### Table of Drude plasma energy, density and product of resistivity and mean free path for crystals that contain nickel

Calculated values of Drude plasma energy, density and product of resistivity and mean free path for 6 crystals that contain nickel follow. Method: PBEsol. Program: VASP 6.6.1.

```
crystal,Drude plasma energy (eV),density (g/cm³),resistivity × mean free path (×10⁻¹⁶ Ω m²)
AlNiCu (I4mm),6.9,7.0,7.35
Ni2Pt (CdI2 type),6.9,14.1,4.67
MnInNi2 (Heusler),6.1,9.0,7.81
In2Ni3Sn (P-6m2),4.8,8.7,12.62
YNi2GeB2 (I4/mmm),4.8,6.5,12.90
NiW2B2 (Immm),3.4,14.6,17.12
```

The density ranges from 6.5 g/cm³ for YNi2GeB2 to 14.6 g/cm³ for NiW2B2. Knowing the density says little here about the Drude plasma energy.